# Table of minimum direct gaps for crystals of space group R-3m

Using HSEsol as implemented in VASP, the minimum direct gaps were computed for 14 crystals of space group R-3m. The table summarizes these values. Before these calculations, the structures had been relaxed with PBEsol. The column for mean atomic mass comes from the chemical formula alone and not from the calculations.

| crystal | mean atomic mass (u) | minimum direct gap (eV) |
|---|---|---|
| BaHgTe2 | 148 | 0.78 |
| Pb5Te4Se | 163 | 0.94 |
| HgPb3S4 | 119 | 0.94 |
| MgZnSe2 | 62 | 1.54 |
| NaInSe2 | 74 | 2.09 |
| NaBiS2 | 74 | 2.20 |
| ScAlN2 | 25 | 2.64 |
| Ba2SO | 81 | 3.07 |
| NaYbTe2 | 113 | 3.09 |
| AlInCu2O4 | 42 | 3.27 |
| GaCuO2 | 41 | 3.75 |
| NaYbS2 | 65 | 4.18 |
| MgZnO2 | 30 | 4.72 |
| NaScO2 | 25 | 6.52 |

Crystals with a larger minimum direct gap tend to have a lower mean atomic mass, although the relation is not strict. Not every pair follows this rule. With 3.09 eV against 1.54 eV, NaYbTe2 has a larger minimum direct gap than MgZnSe2, but its mean atomic mass is higher: 113 u compared with 62 u. Grouping the table shows a difference in minimum direct gap: a mean of 4.27 eV for the 5 crystals that contain oxygen, and 2.04 eV for the rest. Among the crystals in the table, NaScO2 has the largest minimum direct gap, at 6.52 eV, and BaHgTe2 the smallest, at 0.78 eV.